# Crystals of space group C2/m and their density, formation energy and mean nearest-neighbour distance

We calculated the density, formation energy and mean nearest-neighbour distance of 14 crystals of space group C2/m with PBEsol, using Quantum ESPRESSO, and the results are listed below.

\begin{tabular}{lrrr}
\hline
crystal & density (g/cm³) & formation energy (eV/atom) & mean nearest-neighbour distance (Å) \\
\hline
Zr3GeO8 & 5.544 & -2.9734 & 1.98 \\
HfSi2Ge4SnO16 & 6.402 & -2.1668 & 1.87 \\
Y6ScAlN8 & 5.642 & -1.7324 & 2.34 \\
Mg3ZnS4 & 3.259 & -1.2509 & 2.55 \\
Hf3WO8 & 9.669 & -3.0517 & 2.03 \\
MgZn2CdSi2O8 & 5.262 & -2.1235 & 1.80 \\
Li2HF & 1.745 & -1.6911 & 1.99 \\
LiAsSe2 & 4.858 & -0.5467 & 2.49 \\
Sr2CN2Cl2 & 3.301 & -1.6595 & 2.12 \\
TaNb4As5 & 8.611 & -0.3139 & 2.61 \\
Na2MgGeO4 & 4.154 & -2.0331 & 2.05 \\
Ta2MnCrW2 & 15.377 & -0.0209 & 2.63 \\
Ti3SiSe8 & 5.404 & -0.7954 & 2.48 \\
Al2InCu3O6 & 5.712 & -1.7700 & 1.88 \\
\hline
\end{tabular}

On the whole, a larger mean nearest-neighbour distance goes with a higher formation energy in this table. Expect some exceptions. Not every pair follows this. For Hf3WO8 the mean nearest-neighbour distance is 2.03 Å and the formation energy is -3.0517 eV/atom. For MgZn2CdSi2O8 they are 1.80 Å and -2.1235 eV/atom. So the larger mean nearest-neighbour distance here comes with the lower formation energy. We see the same kind of exception with Na2MgGeO4 and Li2HF. With 2.05 Å, Na2MgGeO4 has a larger mean nearest-neighbour distance than Li2HF at 1.99 Å, but Na2MgGeO4 has a formation energy of -2.0331 eV/atom, which is lower than the -1.6911 eV/atom found for Li2HF. Zr3GeO8 and Li2HF almost match in mean nearest-neighbour distance, at 1.98 Å and 1.99 Å, but differ clearly in formation energy, at -2.9734 eV/atom and -1.6911 eV/atom.